Here are 10 crystals of space group Cmmm with their minimum direct gap and shear modulus. The values were calculated with PBE, using GPAW.

| crystal | minimum direct gap (eV) | shear modulus (GPa) |
|---|---|---|
| RbK3F4 | 5.8 | 16 |
| Li4BrCl3 | 5.4 | 19 |
| RbNa3F4 | 5.4 | 11 |
| Mg3ZnO4 | 3.2 | 99 |
| ScTaO4 | 2.6 | 94 |
| Zr3GeO8 | 2.3 | 99 |
| Sr3CaSe4 | 2.2 | 28 |
| TiSnO4 | 1.7 | 98 |
| Sc2AlInN4 | 1.0 | 134 |
| YSc2InN4 | 0.8 | 112 |

On the whole, the minimum direct gap goes down as the shear modulus goes up: where the shear modulus is higher, the minimum direct gap is mostly smaller. An example that does not fit is Mg3ZnO4, whose shear modulus of 99 GPa is higher than the 28 GPa of Sr3CaSe4, while its minimum direct gap, at 3.2 eV, is larger than the 2.2 eV of Sr3CaSe4. The 3 crystals that contain scandium have a mean minimum direct gap of 1.5 eV, the others one of 3.7 eV. The minimum direct gap is largest for RbK3F4 (5.8 eV) and smallest for YSc2InN4 (0.8 eV).